## Results for films that contain lead, band gap, mean nearest-neighbour distance, surface energy and electron affinity

This table covers 11 films that contain lead. For each, the band gap, mean nearest-neighbour distance, surface energy and electron affinity were computed with PBEsol. Quantum ESPRESSO 7.5 was used.

```
crystal,crystal structure,film,band gap (eV),mean nearest-neighbour distance (Å),surface energy (J/m²),electron affinity (eV)
Sn3PbO8(010),Cmmm,10.3 Å,0.34,2.05,1.008,6.90
PbS2(100),I4/mcm,12.1 Å,0.32,2.37,0.427,4.39
CdPb3S4(11-20),R-3m,10.2 Å,0.57,2.66,0.448,4.11
Pb2SeS(100),P4/nmm,6.4 Å,0.53,2.69,0.515,3.99
PbTe(001),rock salt,9.6 Å,0.75,3.13,0.271,3.79
PbSe(001),rock salt,9.2 Å,0.68,2.96,0.294,3.77
PbS(001),rock salt,14.7 Å,0.68,2.83,0.271,3.63
PbI2(001),rutile,4.7 Å,2.54,2.96,0.131,3.59
SnPb2Te2Se(11-20),P-3m1,4.4 Å,0.99,2.87,0.270,3.58
Pb3Se2S(100),Immm,4.3 Å,1.58,2.75,0.270,3.22
PbF2(001),P4_12_12,12.1 Å,4.15,2.28,0.323,2.31
```

At the top of the range in band gap stands PbF2(001), with 4.15 eV. At the bottom stands PbS2(100), with 0.32 eV. In most cases, a larger band gap goes with a smaller electron affinity. Exceptions may occur. Against this tendency, the electron affinity of PbTe(001) (3.79 eV) is larger than that of PbS(001) (3.63 eV), although PbTe(001) has a larger band gap (0.75 eV against 0.68 eV).